### Crystals of space group P-3m1 that contain phosphorus: effective hole mass and electronic permittivity

For 9 crystals of space group P-3m1 that contain phosphorus, this entry gives effective hole mass and electronic permittivity as obtained from PBEsol calculations in VASP.

| crystal | hole mass (mₑ) | electronic relative permittivity |
|---|---|---|
| Mg3P2 | 0.296 | 9.323 |
| BaMgAg2P2O8 | 1.552 | 3.621 |
| Ca3P2 | 0.424 | 7.865 |
| SrCa2P2 | 0.675 | 6.950 |
| K2BaMgP2O8 | 2.412 | 2.928 |
| CaMg2P2 | 0.328 | 8.169 |
| BaMg2P2 | 0.337 | 8.603 |
| Cs3P2Cl9 | 0.919 | 4.025 |
| Mg3AsP | 0.233 | 10.120 |

In most cases, a crystal whose effective hole mass is larger has a lower electronic permittivity. Against the trend, BaMg2P2 combines a larger effective hole mass than CaMg2P2 (0.337 mₑ versus 0.328 mₑ) with a higher electronic permittivity (8.603 versus 8.169).